### Computed values of minimum direct gap, density, formation energy and mean nearest-neighbour distance in crystals that contain titanium

The workflow computed minimum direct gap, density, formation energy and mean nearest-neighbour distance for 9 crystals that contain titanium. It used PBEsol as the method and VASP as the program. The results are collected in the following table.

| crystal | structure | minimum direct gap (eV) | density (g/cm³) | formation energy (eV/atom) | mean nearest-neighbour distance (Å) |
|---|---|---|---|---|---|
| TiAlAu | half-Heusler | 0.76 | 8.2 | -0.463 | 2.614 |
| ZrTiPd2Sn2 | P-4m2 | 0.50 | 8.1 | -0.724 | 2.687 |
| TiRhAs | half-Heusler | 1.78 | 7.6 | -0.908 | 2.522 |
| HfTiSn2O6 | I4mm | 2.13 | 7.1 | -2.483 | 2.009 |
| Zr2HfTiO8 | I-4 | 3.48 | 6.9 | -3.468 | 1.973 |
| TiNbAlO6 | P4_2nm | 1.87 | 4.7 | -2.985 | 1.923 |
| KYTi2O6 | I-42m | 2.08 | 4.7 | -3.100 | 2.056 |
| Ti2GaCuS6 | R3 | 0.39 | 4.1 | -0.939 | 2.359 |
| KTi2AlO6 | Pmm2 | 3.46 | 3.2 | -2.771 | 1.855 |

The density and the mean nearest-neighbour distance mostly rise together. Where the density is higher, the mean nearest-neighbour distance is usually larger too. Zr2HfTiO8 and Ti2GaCuS6 are an example of an exception. Although the density of Zr2HfTiO8 is higher, at 6.9 g/cm³ against 4.1 g/cm³, its mean nearest-neighbour distance is smaller, at 1.973 Å against 2.359 Å. Averaged over the 5 crystals that contain oxygen, the density is 5.3 g/cm³. Averaged over the others, it is 7.0 g/cm³. Of all crystals in the table, TiAlAu has the highest density, with 8.2 g/cm³. KTi2AlO6 has the lowest, with 3.2 g/cm³.